# Table of density of states near the Fermi level and work function for films that contain zirconium

This table lists the density of states near the Fermi level and work function of 6 films that contain zirconium, calculated with rev-vdW-DF2 in VASP. The crystal structures were relaxed with PBE before these calculations.

```
crystal         crystal structure    film  DOS within 0.2 eV of the Fermi level (states/eV per atom)  work function (eV)
Zr2HfN3(100)                 C2/m  20.6 Å                                                      0.354               2.680
ZrTiNb2N4(010)               C2/m   7.8 Å                                                      0.583               3.716
ZrTaCN(11-20)                P3m1   9.4 Å                                                      0.434               3.968
ZrSi2(110)                   Fddd  11.0 Å                                                      0.484               4.098
Zr2SiGe(010)               P2_1/m   3.9 Å                                                      0.715               4.101
ZrIr3(111)             Cu3Au type  13.8 Å                                                      0.964               4.969
```

There is a general tendency here: the work function is mostly larger where the density of states near the Fermi level is higher. Not every pair fits. The density of states near the Fermi level of ZrTiNb2N4(010) is higher than that of ZrTaCN(11-20) (0.583 states/eV per atom against 0.434 states/eV per atom), and still the work function of ZrTiNb2N4(010) is smaller (3.716 eV against 3.968 eV). For the 3 crystals that contain nitrogen, the mean density of states near the Fermi level comes to 0.457 states/eV per atom. The remaining crystals average 0.721 states/eV per atom.